Surface energy, electron affinity, minimum direct gap and ionisation energy of films with (010) faces

Calculated with PBEsol in CP2K: surface energy, electron affinity, minimum direct gap and ionisation energy for 9 films with (010) faces.

| crystal | crystal structure | film | surface energy (J/m²) | electron affinity (eV) | minimum direct gap (eV) | ionisation energy (eV) |
|---|---|---|---|---|---|---|
| SnSiO4(010) | Cmmm | 12.9 Å | 1.19 | 6.09 | 1.458 | 7.5 |
| Hf3TiO8(010) | Immm | 10.0 Å | 1.21 | 5.18 | 2.304 | 7.4 |
| PdSeS(010) | P2_12_12_1 | 5.8 Å | 0.45 | 4.53 | 0.839 | 5.2 |
| TiO2(010) | Pnma | 5.6 Å | 0.32 | 4.47 | 3.456 | 7.9 |
| AlIn2As2P(010) | Imm2 | 18.7 Å | 0.56 | 4.18 | 0.805 | 5.0 |
| CdPbO2(010) | P2_1/m | 8.0 Å | 0.47 | 3.06 | 2.125 | 5.1 |
| Y2ScAlN4(010) | C2/m | 4.9 Å | 2.48 | 2.74 | 0.582 | 3.3 |
| BaSn2PbS4(010) | C2/m | 8.4 Å | 0.34 | 2.60 | 1.507 | 4.0 |
| ScGaN2(010) | Pmc2_1 | 17.8 Å | 1.76 | 2.07 | 1.934 | 3.9 |

TiO2(010) has the highest ionisation energy at 7.9 eV. Y2ScAlN4(010) has the lowest ionisation energy at 3.3 eV. Ionisation energy tends to be higher where electron affinity is larger. One exception: the electron affinity of Hf3TiO8(010) is larger than that of TiO2(010), 5.18 eV against 4.47 eV, yet its ionisation energy, 7.4 eV, is lower than 7.9 eV. For the 4 crystals that contain oxygen, mean ionisation energy is 7.0 eV. For all others it is 4.3 eV.